For this table I ran the unnamed code with PBE on 10 crystals that contain lutetium and took their elastic constant C33, elastic constant C44, volume per atom and minimum optical phonon frequency from the output.

```json
[
  {"crystal": "Lu2Ga8Cu (P4/mmm)", "C33 (GPa)": 121.50, "C44 (GPa)": 31.32, "volume per atom (Å³)": 18.28, "min. optical phonon at Γ (cm⁻¹)": 56.59},
  {"crystal": "LuMnCoSi2 (I-4m2)", "C33 (GPa)": 183.62, "C44 (GPa)": 85.25, "volume per atom (Å³)": 14.75, "min. optical phonon at Γ (cm⁻¹)": 121.14},
  {"crystal": "LuGaIn2O6 (P-6m2)", "C33 (GPa)": 223.14, "C44 (GPa)": 61.63, "volume per atom (Å³)": 13.25, "min. optical phonon at Γ (cm⁻¹)": 56.76},
  {"crystal": "LaLuAl2O6 (P-3m1)", "C33 (GPa)": 258.72, "C44 (GPa)": 114.71, "volume per atom (Å³)": 12.67, "min. optical phonon at Γ (cm⁻¹)": 83.74},
  {"crystal": "Lu2Si3N4O3 (P-42_1m)", "C33 (GPa)": 279.49, "C44 (GPa)": 71.74, "volume per atom (Å³)": 11.72, "min. optical phonon at Γ (cm⁻¹)": 52.16},
  {"crystal": "LuSc2AlO6 (R3)", "C33 (GPa)": 254.77, "C44 (GPa)": 83.15, "volume per atom (Å³)": 11.55, "min. optical phonon at Γ (cm⁻¹)": 151.15},
  {"crystal": "Lu4Ti3O12 (R-3)", "C33 (GPa)": 171.70, "C44 (GPa)": 101.75, "volume per atom (Å³)": 11.39, "min. optical phonon at Γ (cm⁻¹)": 45.45},
  {"crystal": "LuSc3Al2Ga2O12 (R3)", "C33 (GPa)": 224.22, "C44 (GPa)": 73.99, "volume per atom (Å³)": 10.68, "min. optical phonon at Γ (cm⁻¹)": 115.01},
  {"crystal": "LuAl2GaO6 (R3)", "C33 (GPa)": 280.05, "C44 (GPa)": 81.91, "volume per atom (Å³)": 10.25, "min. optical phonon at Γ (cm⁻¹)": 141.71},
  {"crystal": "LuAl3O6 (R3)", "C33 (GPa)": 299.71, "C44 (GPa)": 94.51, "volume per atom (Å³)": 9.82, "min. optical phonon at Γ (cm⁻¹)": 150.44}
]
```

There is a loose tendency for crystals with a higher elastic constant C33 to have a smaller volume per atom. LaLuAl2O6 and Lu4Ti3O12 don't fit the trend. Although LaLuAl2O6 has the higher elastic constant C33 (258.72 GPa versus 171.70 GPa), its volume per atom is larger: 12.67 Å³ against 11.39 Å³. Of all the crystals here, LuAl3O6 has the highest elastic constant C33, 299.71 GPa, and Lu2Ga8Cu the lowest elastic constant C33, 121.50 GPa. Split by whether they contain aluminium, the crystals give mean elastic constants C33 of 263.49 GPa (those 5) and 195.89 GPa (the rest).